The table below lists the elastic constant C11 and mean nearest-neighbour distance of 9 crystals that contain aluminium. All values were calculated with optB88-vdW in CP2K.

```
crystal,C11 (GPa),mean nearest-neighbour distance (Å)
Al2PN (P3m1),191.5,2.0358
YAlInN3 (P3m1),287.7,2.2603
Al3BAs2P2 (P3m1),149.4,2.2698
GaAlP2 (P-4m2),155.7,2.3813
AlGaSbAs (P3m1),103.6,2.5560
AlRu (CsCl type),313.4,2.6019
GaAlSb2 (P-4m2),90.2,2.6977
AlIn2Sb2As (I-4m2),78.0,2.7131
AlGaBi2 (P3m1),66.9,2.7925
```

In most cases, a larger mean nearest-neighbour distance was accompanied by a lower elastic constant C11. A comparison of AlRu and Al3BAs2P2 gave a contrary result: AlRu had a larger mean nearest-neighbour distance (2.6019 Å, against 2.2698 Å for Al3BAs2P2), but its elastic constant C11 was higher (313.4 GPa, against 149.4 GPa).

The largest mean nearest-neighbour distance in the table was found for AlGaBi2 (2.7925 Å), the smallest for Al2PN (2.0358 Å). For YAlInN3 and Al3BAs2P2, the mean nearest-neighbour distance nearly coincided (2.2603 Å against 2.2698 Å), but the elastic constant C11 did not (287.7 GPa against 149.4 GPa).